Computed band gap, density and mean nearest-neighbour distance of crystals of space group R3

We calculated the band gap, density and mean nearest-neighbour distance of 6 crystals of space group R3 with optB88-vdW, using CP2K, and the results are collected in the table. The mean atomic mass in the table is taken from the formula rather than from the calculations.

| crystal | band gap (eV) | density (g/cm³) | mean atomic mass (u) | mean nearest-neighbour distance (Å) |
|---|---|---|---|---|
| GaInO3 | 1.279 | 6.42 | 47 | 2.02 |
| Al2GaInSe6 | 0.000 | 5.13 | 71 | 2.59 |
| ScGaO3 | 3.576 | 4.76 | 33 | 1.98 |
| SiGe | 0.000 | 4.14 | 50 | 2.44 |
| Li2TaNbS6 | 0.843 | 4.10 | 48 | 2.37 |
| LiAgTcCl6 | 0.000 | 3.55 | 47 | 2.41 |

There is an inverse tendency here: a larger mean nearest-neighbour distance usually comes with a smaller band gap. The largest mean nearest-neighbour distance in the table belongs to Al2GaInSe6, at 2.59 Å, and the smallest to ScGaO3, at 1.98 Å.